The table covers 13 point defects in crystals that contain gold. Each row gives substitution energy and density of states near the Fermi level as calculated with r2SCAN, using VASP.

| crystal | crystal structure | defect | substitution energy (eV) | DOS within 0.4 eV of the Fermi level (states/eV per atom) |
|---|---|---|---|---|
| CuAu3 | Cu3Au type | Li-doped, cell of 32 atoms | -1.41 | 0.280 |
| TiAu2 | I4/mmm | Pd-doped, cell of 27 atoms | -0.47 | 0.527 |
| Ti3Au | Pm-3n | Ag-doped, cell of 32 atoms | 1.66 | 1.021 |
| TiAu | P4/nmm | Cu-doped, cell of 32 atoms | 0.74 | 0.534 |
| Cs4Au7Sn2 | R-3m | Bi-doped, cell of 26 atoms | 0.36 | 0.288 |
| SrGa2Au2 | Cmme | Al-doped, cell of 30 atoms | -0.18 | 0.398 |
| Ni4CuAuSn2 | R-3m | Al-doped, cell of 32 atoms | -0.93 | 0.522 |
| Sr2AlGa3Au4 | C222 | In-doped, cell of 30 atoms | 0.90 | 0.396 |
| AuPt3 | Cu3Au type | Cu-doped, cell of 32 atoms | -0.70 | 0.982 |
| AuSb2 | Pa-3 | Pd-doped, cell of 24 atoms | -0.85 | 0.405 |
| CuAu | P4/mmm | Pt-doped, cell of 32 atoms | -0.34 | 0.261 |
| AuSnSb | P2_13 | Se-doped, cell of 24 atoms | -0.34 | 0.347 |
| Li2CdAu | Heusler | Ag-doped, cell of 32 atoms | 0.18 | 0.279 |

Between the substitution energy and the density of states near the Fermi level, this table shows no clear relation. The mean density of states near the Fermi level is 0.694 states/eV per atom among the crystals that contain titanium (there are 3) and 0.416 states/eV per atom among the others.

All defects here are neutral. Their energies assume that atoms are exchanged with the pure elements.